## Results for crystals that contain aluminium: net spin moment per atom and Fermi velocity

The table lists the net spin moment per atom and Fermi velocity of 6 crystals that contain aluminium, calculated with SCAN in GPAW. All crystal structures had been relaxed with PBE before these calculations. The mean atomic mass in the table was obtained from the chemical formula and was not a result of the calculations.

```
crystal      structure  net moment per atom (μB)  mean atomic mass (u)  mean Fermi velocity (×10⁵ m/s)
TiAl2Ag        Heusler                     0.415                 52.43                           4.439
AlCoCu            P3m1                     0.515                 49.82                           4.367
AlCoAg            P3m1                     0.521                 64.59                           4.755
AlCoCu    half-Heusler                     0.533                 49.82                           3.120
AlCoNi            P3m1                     0.650                 48.20                           3.099
ZnCrAlFe          P4mm                     1.317                 50.05                           3.761
```

- The largest net spin moment per atom in the set belonged to ZnCrAlFe, at 1.317 μB, while TiAl2Ag had the smallest net spin moment per atom, at 0.415 μB.
- The Fermi velocity tended to be lower where the net spin moment per atom was larger, with some exceptions.
- Compared with TiAl2Ag, AlCoAg had a larger net spin moment per atom (0.521 μB against 0.415 μB) but a higher Fermi velocity (4.755 ×10⁵ m/s against 4.439 ×10⁵ m/s), contrary to the trend.